We calculated the density and mean nearest-neighbour distance of 9 crystals that contain scandium. The method was PW91. The calculations ran in Quantum ESPRESSO 7.5. The column with the mean atomic mass needs no calculation. The formula determines it.

| crystal | structure | density (g/cm³) | mean nearest-neighbour distance (Å) | mean atomic mass (u) |
|---|---|---|---|---|
| ScS | rock salt | 3.6 | 2.6070 | 38.5 |
| ScAs | rock salt | 4.8 | 2.7411 | 59.9 |
| ScSb | rock salt | 5.5 | 2.9394 | 83.4 |
| YSc2InN4 | Pmm2 | 5.7 | 2.2792 | 43.7 |
| Sc2GaInN4 | Pmm2 | 6.0 | 2.2079 | 41.3 |
| ScTaS2 | P-6m2 | 6.0 | 2.5081 | 72.5 |
| ScRu | CsCl type | 7.3 | 2.7786 | 73.0 |
| ScBi | rock salt | 7.7 | 3.0110 | 127.0 |
| ScNiBi | half-Heusler | 8.5 | 2.7075 | 104.2 |

ScBi has the largest mean nearest-neighbour distance, with 3.0110 Å. Sc2GaInN4 has the smallest, with 2.2079 Å. The mean atomic mass and the mean nearest-neighbour distance tend to rise together. There may be exceptions. Not every pair follows the trend. For YSc2InN4, the mean atomic mass is 43.7 u and the mean nearest-neighbour distance is 2.2792 Å. For ScS, they are 38.5 u and 2.6070 Å. So YSc2InN4 has the higher mean atomic mass but the smaller mean nearest-neighbour distance. Compare ScNiBi with ScRu. The mean atomic mass is 104.2 u for ScNiBi and 73.0 u for ScRu. ScNiBi thus has the higher mean atomic mass. Its mean nearest-neighbour distance is nevertheless smaller, with 2.7075 Å versus 2.7786 Å. This is another exception. The series ScAs 2.7411 Å, ScSb 2.9394 Å, ScBi 3.0110 Å replaces one element by the next one down the group. Each step raises the mean nearest-neighbour distance.

Measured volumes are usually slightly smaller than those from PW91. This makes the calculated densities slightly too low.